Calculated volume per atom and maximum atomic spin moment for crystals that contain molybdenum

Each row gives volume per atom and maximum atomic spin moment for one of 10 crystals that contain molybdenum. The numbers were calculated with PBEsol, using VASP.

```
crystal     structure  volume per atom (Å³)  max. spin moment of an atom (μB)
FeMoSi2          P2_1                 12.58                             0.259
Y5Mo2O12         C2/m                 12.95                             0.311
TaIr2MoSi2     Pmc2_1                 14.31                             0.335
CrMo2N3           R-3                  9.21                             0.442
Zr3V2MoSi3       Amm2                 16.21                             0.976
BaSrNiMoO6      F-43m                 12.32                             1.558
K2MoCl6         Fm-3m                 25.55                             1.610
ZnFeCuMo         P4mm                 12.82                             2.435
FePt2Mo          Pmmm                 14.12                             2.632
Ba2FeMoO6       Fm-3m                 13.01                             3.693
```

We see no clear pattern between maximum atomic spin moment and volume per atom in this set. Of all entries, K2MoCl6 has the largest volume per atom, 25.55 Å³. CrMo2N3 has the smallest one, 9.21 Å³.